### Point defects in crystals that contain hafnium: density of states near the Fermi level and change in volume per atom

The table lists the density of states near the Fermi level and change in volume per atom of 18 point defects in crystals that contain hafnium, calculated with SCAN in VASP 6.6.1.

| crystal | crystal structure | defect | DOS within 0.4 eV of the Fermi level (states/eV per atom) | change in volume (%) |
|---|---|---|---|---|
| HfN | rock salt | 12.5% S | 0.2 | 6.30 |
| Hf2Ti3C2N3 | I4/mmm | 25% P | 0.4 | 5.69 |
| Zr3HfC2N2 | Cm | 25% S | 0.3 | 5.58 |
| HfTi3Si8 | Amm2 | 12.5% In | 0.3 | 5.47 |
| HfTiSi4 | Amm2 | 25% Ga | 0.3 | 1.98 |
| ZrHf2TiSi8 | C222 | 12.5% Al | 0.4 | 1.92 |
| HfTiN2 | P4/mmm | 25% C | 0.3 | 1.64 |
| Hf4C3N | R-3m | 25% Zr | 0.1 | 1.56 |
| Hf2Ti2CN3 | R3m | 25% Zr | 0.3 | 0.68 |
| HfC | I4/mmm | 25% Sc, +0.5% biaxial strain in the (001) plane | 0.3 | 0.27 |
| Zr4Hf3C2N5 | I4mm | 20% O | 0.3 | 0.00 |
| HfNbWC3 | P3m1 | 16.7% N | 0.3 | −0.18 |
| HfNbCN | R3m | Mo-doped, cell of 28 atoms | 0.3 | −0.74 |
| Hf4NbC5 | I4/mmm | 20% O | 0.2 | −0.80 |
| Hf2TiC2N | I4mm | Mo-doped, cell of 30 atoms | 0.2 | −0.95 |
| HfFe2 | cubic Laves | 25% Ta | 0.6 | −1.71 |
| HfTi2CN2 | P3m1 | 25% V | 0.4 | −1.81 |
| Zr3HfN4 | P-3m1 | 16.7% Ti | 0.3 | −2.57 |

No clear trend connects density of states near the Fermi level with change in volume per atom in this table. At 6.30 %, the change in volume per atom of HfN with 12.5% S is the largest in the table. At −2.57 %, that of Zr3HfN4 with 16.7% Ti is the smallest.